Below you'll find 13 barium vacancies with their defect formation energy and maximum gap near the Fermi level. These are calculated values. The method was PBEsol, run in GPAW.

```
crystal    crystal structure                                      defect  defect formation energy (eV)  max. gap near the Fermi level (eV)
BaCl2                   Pnma                Ba vacancy, cell of 23 atoms                          0.88                               2.487
BaSrPI                   R3m                Ba vacancy, cell of 27 atoms                          4.71                               1.249
BaLi4P2             I4_1/amd                Ba vacancy, cell of 27 atoms                          5.00                               1.091
Ba2CuBrO2               R-3m                Ba vacancy, cell of 23 atoms                          6.52                               2.529
Ba5SrO6                 C2/m  Ba vacancy (site 1 of 3), cell of 23 atoms                          6.69                               2.661
BaSrTiO4                I4mm                Ba vacancy, cell of 34 atoms                          8.18                               1.985
BaScIO2                 Cmcm                Ba vacancy, cell of 29 atoms                          8.51                               2.195
Ba4Ta2O9              P6_3/m  Ba vacancy (site 3 of 3), cell of 29 atoms                          8.65                               4.251
BaZrO3      cubic perovskite                Ba vacancy, cell of 34 atoms                          8.66                               3.291
Ba2HfTiO6              Fm-3m                Ba vacancy, cell of 29 atoms                          8.91                               2.384
BaSnO3      cubic perovskite                Ba vacancy, cell of 39 atoms                          9.04                               0.849
BaTiO3                  P4mm                Ba vacancy, cell of 29 atoms                          9.05                               2.014
BaClF                 P4/nmm                Ba vacancy, cell of 23 atoms                         11.41                               5.854
```

There is no clear link between defect formation energy and maximum gap near the Fermi level among these crystals.

The defects are neutral. Their energies are for atoms exchanged with the pure elements.